The table contains 11 crystals of three elements. For each crystal it shows the elastic constant C44 and Young's modulus, calculated with PBEsol in the unnamed code.

```
crystal             C44 (GPa)  Young's modulus (GPa)
CuAuSn2 (P-6m2)          42.6                   81.8
AlGaS5 (I-4)             20.4                   64.3
BiVO4 (P4/nbm)           53.3                  126.4
MgSnN2 (P3m1)            48.2                  147.2
ThGaSi (I-4m2)           59.4                  133.2
Hf2AgSb3 (P-4m2)         35.6                  116.7
BaAgBi (P6_3/mmc)        23.3                   61.5
Al2PtIr (P4/mmm)         97.7                  242.6
Hf4TiN5 (I4/mmm)        134.9                  438.6
SnSb2O6 (R3)             27.4                   50.5
LuPt4P2 (P4_2/mnm)       56.2                  136.3
```

As a rule of thumb for this table, the higher the Young's modulus, the higher the elastic constant C44. Not every pair of crystals follows it. AlGaS5 and SnSb2O6 do not follow this tendency. AlGaS5 has the higher Young's modulus (64.3 GPa against 50.5 GPa), but its elastic constant C44 is lower (20.4 GPa against 27.4 GPa). Hf4TiN5 has the highest Young's modulus, 438.6 GPa. SnSb2O6 has the lowest, 50.5 GPa.